**Point defects in crystals that contain oxygen and their maximum atomic spin moment, distance to the site's neighbours and change in volume per atom**

For 9 point defects in crystals that contain oxygen, the table gives the maximum atomic spin moment, distance to the site's neighbours and change in volume per atom. These values come from calculations with PBE, carried out in VASP.

\begin{tabular}{lrrrrr}
\hline
crystal & crystal structure & defect & max. spin moment of an atom (μB) & mean distance to neighbours (Å) & change in volume (\%) \\
\hline
NaLiCl2O8 & Amm2 & Se-doped, cell of 24 atoms & 0.16 & 1.669 & 4.83 \\
TiV2MoO10 & P4mm & N-doped, cell of 28 atoms & 0.58 & 1.811 & -1.29 \\
MgZn3O4 & P-43m & Cu-doped, cell of 32 atoms & 0.57 & 2.009 & -0.27 \\
ZnWO4 & P2/c & Cu-doped, cell of 24 atoms & 0.62 & 2.124 & 0.00 \\
BaZrO3 & Cmmm & 4.17\% N, +0.8\% biaxial strain in the (110) plane & 0.47 & 2.165 & 0.10 \\
Zr3HfO8 & P-4m2 & 16.7\% Y & 0.09 & 2.266 & 2.25 \\
LaYO3 & Cm & 11.1\% N & 0.48 & 2.350 & 1.34 \\
CeO2 & fluorite & 6.25\% N & 0.41 & 2.378 & 0.48 \\
ZrTiPb2O6 & Pmm2 & 8.33\% P & 0.27 & 2.758 & 8.70 \\
\hline
\end{tabular}

The maximum atomic spin moment spans from 0.09 μB for Zr3HfO8 with 16.7% Y up to 0.62 μB for Cu-doped ZnWO4. The change in volume per atom and the maximum atomic spin moment tend to run against each other. Where the change in volume per atom is larger, the maximum atomic spin moment is mostly smaller. The tendency does not always hold. For ZrTiPb2O6 with 8.33% P the change in volume per atom is 8.70 %, for Zr3HfO8 with 16.7% Y it is 2.25 %. The maximum atomic spin moment of ZrTiPb2O6 with 8.33% P is 0.27 μB, which is larger than the 0.09 μB of Zr3HfO8 with 16.7% Y.